## Crystals that contain antimony: effective hole mass, band gap and effective electron mass

Each row of the table is one of 6 crystals that contain antimony. The columns give the effective hole mass, band gap and effective electron mass. These are results of rSCAN calculations in GPAW. The crystal structures were relaxed beforehand with PBE.

| crystal | structure | hole mass (mₑ) | band gap (eV) | electron mass (mₑ) |
|---|---|---|---|---|
| AlGaSbP | Pmm2 | 0.180 | 0.50 | 0.16 |
| Al2SbAs | Pmn2_1 | 0.341 | 1.21 | 0.36 |
| Al4Sb2AsP | Pm | 0.332 | 0.98 | 0.35 |
| Tl3SbO3 | R3m | 0.915 | 1.47 | 0.58 |
| Al2SbAs | P-4m2 | 0.209 | 1.03 | 0.15 |
| Tl3SbS3 | R3m | 0.507 | 1.81 | 0.41 |

The effective hole mass and the band gap tend to rise together. There may be exceptions. Compare Al4Sb2AsP with Al2SbAs (P-4m2). Al4Sb2AsP has an effective hole mass of 0.332 mₑ, Al2SbAs (P-4m2) one of 0.209 mₑ. Still, Al4Sb2AsP has a smaller band gap, with 0.98 eV against 1.03 eV. The largest band gap in the table belongs to Tl3SbS3, at 1.81 eV. The smallest belongs to AlGaSbP, at 0.50 eV.